Sheets that contain bismuth: electron affinity, minimum direct gap and ionisation energy

Below are electron affinity, minimum direct gap and ionisation energy for 14 sheets that contain bismuth. The values were computed with PBE+D3(BJ), using CP2K 2026.2.

```
crystal               form  electron affinity (eV)  minimum direct gap (eV)  ionisation energy (eV)
BiSb5Te9      single layer                    3.40                     0.87                   4.127
BiSb7Te12         2 layers                    3.43                     0.43                   3.818
Bi2Sb4Te6Se3      2 layers                    3.60                     0.53                   4.090
Bi4Sb2Te9         2 layers                    3.66                     0.48                   4.100
BiI3          single layer                    3.80                     2.67                   6.352
LuBiS2O       single layer                    4.08                     0.95                   5.030
CaBiS2F       single layer                    4.21                     0.72                   4.934
Bi2Te2S           2 layers                    4.40                     0.66                   4.997
Bi2Te2Se          2 layers                    4.45                     0.58                   4.968
Bi3SbTe6          2 layers                    4.48                     0.56                   4.993
Bi2S2O            2 layers                    4.51                     0.70                   5.193
BiSbTe3           3 layers                    4.51                     0.34                   4.866
Bi2Se3        single layer                    5.18                     1.28                   6.091
Bi2S3             2 layers                    5.36                     0.68                   6.035
```

As a tendency, minimum direct gap is larger in crystals whose ionisation energy is higher. The tendency does not hold for Bi2Te2S and BiSb5Te9. Although the ionisation energy of Bi2Te2S (4.997 eV) is higher than that of BiSb5Te9 (4.127 eV), its minimum direct gap (0.66 eV) is smaller than that of BiSb5Te9 (0.87 eV). The same departure occurs for BiSbTe3 relative to Bi2Sb4Te6Se3: with ionisation energy at 4.866 eV against 4.090 eV, the minimum direct gap of BiSbTe3 is smaller, at 0.34 eV against 0.53 eV. The 8 crystals that contain tellurium have a mean minimum direct gap of 0.56 eV, the others one of 1.17 eV. BiI3 has the largest minimum direct gap in the table (2.67 eV), BiSbTe3 the smallest (0.34 eV).